## Band gap and formation energy of crystals that contain hafnium from calculation

The band gap and formation energy shown in the table for 15 crystals that contain hafnium are not measured but computed, using r2SCAN+D3(BJ) as implemented in GPAW. The mean atomic mass requires no calculation of the crystal at all, since it follows from the formula.

```
crystal,structure,band gap (eV),formation energy (eV/atom),mean atomic mass (u)
HfTi3Se8,P-3m1,0.0,-1.3553,79.49
HfPtSe2S2,Pm,0.8,-1.0237,99.27
HfTiS4,P2/m,0.5,-1.7284,59.10
Hf2TiS6,P-3m1,0.7,-1.7789,66.36
ZrHfS4,P-1,1.2,-1.8976,66.33
Hf3TiTe8,R-3m,0.0,-0.9320,133.68
HfTaTe4,P2/m,0.0,-0.6729,144.97
ZrHfCl8,P-1,4.0,-2.1609,55.33
Hf2Mo2Te5S3,Pm,0.0,-0.7507,106.92
HfTiTe4,P2/m,0.0,-0.8998,122.79
Hf2SnTe2Se4,P3m1,0.0,-0.9909,116.31
ZrHf2TaSe8,P2/m,0.0,-1.3813,105.08
ZrHfTi2Te8,P2/m,0.0,-0.9203,115.52
HfPtSe4,P2/m,0.4,-0.9124,114.91
Hf3TeSe3S2,P3m1,0.0,-1.5676,107.12
```

HfTaTe4 stands out with a formation energy of -0.6729 eV/atom, the highest in the table, while the formation energy of ZrHfCl8, at -2.1609 eV/atom, is the lowest. The table suggests that the formation energy follows the mean atomic mass in the same direction, so that a higher mean atomic mass generally goes along with a higher formation energy. Hf3TiTe8 and Hf2Mo2Te5S3 run against this tendency. Hf3TiTe8 has the higher mean atomic mass (133.68 u against 106.92 u), while its formation energy of -0.9320 eV/atom is lower than the -0.7507 eV/atom of Hf2Mo2Te5S3. Among the crystals in the table, 7 contain tellurium. Their mean formation energy is -0.9620 eV/atom, whereas the mean for the others is -1.5298 eV/atom. Hf2Mo2Te5S3 and Hf3TeSe3S2 have nearly the same mean atomic mass, 106.92 u and 107.12 u, yet their formation energy differs clearly, at -0.7507 eV/atom and -1.5676 eV/atom respectively.

Whether all of these crystals can be made is not something calculations of this kind can show, and a number of them exist only on paper.